This page collects calculated minimum direct gaps for 11 crystals of two elements. The calculations used G0W0@PBEsol as implemented in VASP. All calculations start from structures relaxed with PBE+D3(BJ). Mean atomic masses come directly from the formulas, not from the calculations.

```
crystal	structure	mean atomic mass (u)	minimum direct gap (eV)
AlCl3	C2/m	33.3	7.915
ZrO2	CdI2 type	41.1	6.229
SiS2	Ibam	30.7	4.809
TiCl4	P2/c	37.9	4.795
CdI2	P6_3mc	122.1	3.428
SnO2	CdI2 type	50.2	3.224
SiSe2	Ibam	62.0	3.098
GaS	R3m	50.9	2.547
ZnSe	P4/nmm	72.2	2.501
SnS2	CdI2 type	60.9	2.453
HfS2	Pa-3	80.9	1.366
```

The minimum direct gap is largest for AlCl3 and smallest for HfS2, with values of 7.915 eV and 1.366 eV. The minimum direct gap mostly runs against the mean atomic mass. A crystal whose mean atomic mass is higher usually has a smaller minimum direct gap. The tendency does not hold for CdI2 and SnS2. With a mean atomic mass of 122.1 u against 60.9 u, CdI2 still has a minimum direct gap of 3.428 eV, which is larger than the 2.453 eV of SnS2. Among the 4 crystals that contain sulfur, the minimum direct gap averages 2.794 eV. The other crystals average 4.456 eV.